This table holds calculated band gaps for 7 crystals of four elements. I ran the calculations in VASP at the HSE06 level. For the structures I relied on a prior relaxation with PBEsol. I did not calculate the mean atomic mass. It follows directly from the formula of each crystal.

| crystal | structure | mean atomic mass (u) | band gap (eV) |
|---|---|---|---|
| Y3AlCdS7 | P6_3 | 53 | 3.213 |
| Sc2AlInN4 | R-3m | 36 | 2.568 |
| Li2GaRhO4 | P-3m1 | 31 | 2.529 |
| Al2Ga2As3P | Amm2 | 56 | 1.912 |
| CsLiSnN2 | P-4m2 | 57 | 1.538 |
| Cd4TeSe2S | P3m1 | 96 | 0.774 |
| In4HgSb4Se | Cm | 123 | 0.164 |

The band gap ranges from 0.164 eV for In4HgSb4Se to 3.213 eV for Y3AlCdS7. The mean atomic mass and the band gap tend to move in opposite directions, with some exceptions. One deviation concerns Y3AlCdS7 and Li2GaRhO4: with 53 u against 31 u, Y3AlCdS7 has the higher mean atomic mass, yet its band gap, 3.213 eV, is larger than the 2.529 eV of Li2GaRhO4. For the crystals that contain aluminium, 3 in all, the band gap averages 2.564 eV, while the others average 1.251 eV.